# Results for crystals that contain potassium: electronic permittivity, band gap, birefringence and volume per atom

This table contains electronic permittivity, band gap, birefringence and volume per atom of 8 crystals that contain potassium, computed at the PBEsol level with Quantum ESPRESSO.

| crystal | electronic relative permittivity | band gap (eV) | birefringence, extraordinary less ordinary index | volume per atom (Å³) |
|---|---|---|---|---|
| KMgF3 (cubic perovskite) | 2.11 | 7.12 | 0.0000 | 12.68 |
| K3NaS2O8 (P-3m1) | 2.38 | 5.55 | 0.0146 | 14.43 |
| CsK3Cl4 (Pm-3m) | 2.42 | 4.59 | 0.0000 | 33.60 |
| KCaCO3F (P-6m2) | 2.46 | 4.43 | -0.1288 | 14.05 |
| K6ZnCdH10 (I-42m) | 3.17 | 3.44 | 0.0227 | 17.29 |
| K2PtH4 (I4/mmm) | 2.98 | 2.60 | -0.0642 | 17.60 |
| K2O (antifluorite) | 3.19 | 1.91 | 0.0000 | 20.97 |
| KAg3Br4 (Pm-3m) | 5.42 | 0.64 | 0.0000 | 25.12 |

In general, the electronic permittivity is lower where the band gap is larger. One exception is given by K6ZnCdH10 and K2PtH4, with values of band gap of 3.44 eV and 2.60 eV and values of electronic permittivity of 3.17 and 2.98. Here the crystal with the larger band gap, K6ZnCdH10, has the higher electronic permittivity. At the top of the range in band gap stands KMgF3 with 7.12 eV. At the bottom stands KAg3Br4 with 0.64 eV.